### A survey of work function, mean nearest-neighbour distance and surface energy in films with (001) faces

The following table gathers calculated values of the work function, mean nearest-neighbour distance and surface energy for 7 films with (001) faces. All of them come from PBE+D3 calculations carried out in CP2K 2026.2.

```
crystal       crystal structure    film  work function (eV)  mean nearest-neighbour distance (Å)  surface energy (J/m²)
Sr2CuO3(001)               Immm   6.4 Å                2.01                                2.175                    0.8
Ge5Pb(001)                 C2/m   9.8 Å                4.17                                2.559                    0.9
CuAuSn2(001)               Pnnm   8.6 Å                4.47                                2.699                    1.0
LaSi(001)                  Pnma   5.9 Å                2.87                                2.714                    1.2
LiAg2(001)                 P2/m  20.2 Å                3.43                                2.742                    1.3
GeO2(001)              I4_1/amd   6.8 Å                6.83                                1.920                    2.0
LaB12(001)                Fm-3m   7.6 Å                4.74                                1.760                    3.7
```

On the whole, the work function is larger in crystals whose surface energy is higher, although not in every case. One exception is LaSi(001): its surface energy of 1.2 J/m² is higher than that of Ge5Pb(001) (0.9 J/m²), but its work function, 2.87 eV, is smaller than the 4.17 eV of Ge5Pb(001).

The pair of LiAg2(001) and CuAuSn2(001) also runs against the trend. The surface energy of LiAg2(001) is higher, at 1.3 J/m² compared with 1.0 J/m² for CuAuSn2(001), but its work function of 3.43 eV is smaller than the 4.47 eV found for CuAuSn2(001). In this set, no crystal exceeds GeO2(001) in work function (6.83 eV), and none falls below Sr2CuO3(001) (2.01 eV).